# Calculated maximum zone-centre phonon frequency without LO shift and longitudinal speed of sound of crystals of two elements

For each of 14 crystals of two elements, the maximum zone-centre phonon frequency without LO shift and longitudinal speed of sound were calculated with LDA using VASP 6.6.1 and are given in the table below.

```
crystal	structure	max. phonon at Γ, no LO shift (cm⁻¹)	longitudinal speed of sound (km/s)
GeTe	R3m	124.6	3.853
AlAs	zinc blende	358.3	5.870
NiAg	WC type	254.0	4.968
FeNi3	Cu3Au type	293.6	6.542
AgCl	rock salt	130.6	3.627
CsCl	CsCl type	111.7	3.146
NbGe	rock salt	272.8	5.563
WO3	ReO3 type	602.9	7.858
Cu2O	Pn-3m	689.4	4.845
GaSb	zinc blende	227.7	4.195
FeCo	CsCl type	237.0	6.464
Cr3Ge2	P-6m2	403.9	6.318
Si5Sn	I-4m2	478.9	6.833
TiC	rock salt	551.8	10.280
```

The maximum zone-centre phonon frequency without LO shift is highest for Cu2O, at 689.4 cm⁻¹, and lowest for CsCl, at 111.7 cm⁻¹. The maximum zone-centre phonon frequency without LO shift and the longitudinal speed of sound tend to rise together. Where the maximum zone-centre phonon frequency without LO shift is higher, the longitudinal speed of sound is mostly higher. One exception is Cu2O against FeNi3: Cu2O has the higher maximum zone-centre phonon frequency without LO shift (689.4 cm⁻¹ against 293.6 cm⁻¹), yet its longitudinal speed of sound is lower (4.845 km/s against 6.542 km/s).